Calculations with PBEsol in VASP provided the bulk modulus and transverse speed of sound of the 11 crystals that contain boron in the table. Values of the mean atomic mass were obtained from the formula, not from the calculations.

```
crystal,structure,bulk modulus (GPa),mean atomic mass (u),transverse speed of sound (km/s)
Hf3TaB8,P6/mmm,278.66,66.91,4.58
MgHf2B6,R-3m,225.65,49.57,5.00
Al5BN6,P31m,221.92,19.15,6.37
B3AsPN,P3m1,180.59,25.39,4.76
LaYB4C4,P4/m,177.50,31.91,4.96
Ga3B2P5,R3m,104.91,38.57,4.24
InBAsP,Pmn2_1,89.87,57.88,3.28
Sc3BBi,Pm-3m,84.56,70.93,3.35
InBAs2,P-4m2,82.66,68.87,2.77
GaBSb2,P-4m2,71.94,81.01,2.70
LiSiBSe4,I-4,38.42,51.67,2.18
```

The transverse speed of sound tends to increase with the bulk modulus: crystals whose bulk modulus is higher mostly have a higher transverse speed of sound. Compared with Al5BN6, Hf3TaB8 has a higher bulk modulus (278.66 GPa against 221.92 GPa) and nevertheless a lower transverse speed of sound (4.58 km/s against 6.37 km/s). The transverse speed of sound ranges from 2.18 km/s for LiSiBSe4 to 6.37 km/s for Al5BN6.